Crystals that contain gallium and their mean nearest-neighbour distance and shear modulus

Below, 12 crystals that contain gallium are compared by their mean nearest-neighbour distance and shear modulus. Every entry is a calculated result, obtained with SevenNet-0 in SevenNet.

| crystal | mean nearest-neighbour distance (Å) | shear modulus (GPa) |
|---|---|---|
| Al2GaInSb4 (I-42m) | 2.720 | 14.57 |
| GaIn4Sb3As2 (Cm) | 2.690 | 13.77 |
| Cs4Ga3BSe12 (P1) | 2.595 | 2.27 |
| NbV5Ga2 (P-4m2) | 2.441 | 55.60 |
| Al6Ga2SbP7 (Cm) | 2.387 | 31.58 |
| MgZnGaCuS4 (I-4) | 2.346 | 26.46 |
| YGa3N4 (Pm-3m) | 2.252 | 102.00 |
| AlGa4PN4 (Imm2) | 2.007 | 53.10 |
| GaN (zinc blende) | 1.968 | 85.05 |
| Al2Ga9InN12 (Cm) | 1.946 | 88.22 |
| TaGaO4 (Cmc2_1) | 1.905 | 46.88 |
| ScAlGa2O6 (Cm) | 1.888 | 66.40 |

Where the mean nearest-neighbour distance is larger, the shear modulus is mostly lower. YGa3N4 and TaGaO4 run against this tendency. YGa3N4 has the larger mean nearest-neighbour distance (2.252 Å against 1.905 Å), yet its shear modulus is higher (102.00 GPa against 46.88 GPa). The shear modulus ranges from 2.27 GPa for Cs4Ga3BSe12 to 102.00 GPa for YGa3N4. The mean shear modulus is 82.09 GPa for the 4 crystals that contain nitrogen. It is 32.19 GPa for all other crystals in the table.